The following table gives 6 crystals of space group P3m1 together with their Fermi velocities, as obtained from PBE calculations run in Quantum ESPRESSO. Keep in mind that a different method, LDA, was used to relax the crystal structures before these calculations were done. The mean atomic mass in the table is not a calculated result. It follows directly from the chemical formula.

```
crystal  mean atomic mass (u)  mean Fermi velocity (×10⁵ m/s)
HfNbN2                   74.9                             2.6
TaNbN2                   75.5                             3.4
TaNbP2                   84.0                             2.2
SnPb3                   185.1                             4.3
ZrNbN2                   53.0                             2.7
TiNbN2                   42.2                             3.0
```

In this table the Fermi velocity and the mean atomic mass show no clear relation to each other. The Fermi velocity ranges from 2.2 ×10⁵ m/s for TaNbP2 up to 4.3 ×10⁵ m/s for SnPb3. The series TiNbN2 3.0 ×10⁵ m/s, ZrNbN2 2.7 ×10⁵ m/s, HfNbN2 2.6 ×10⁵ m/s shows a group trend: as the element that changes moves down its group, the Fermi velocity drops step by step.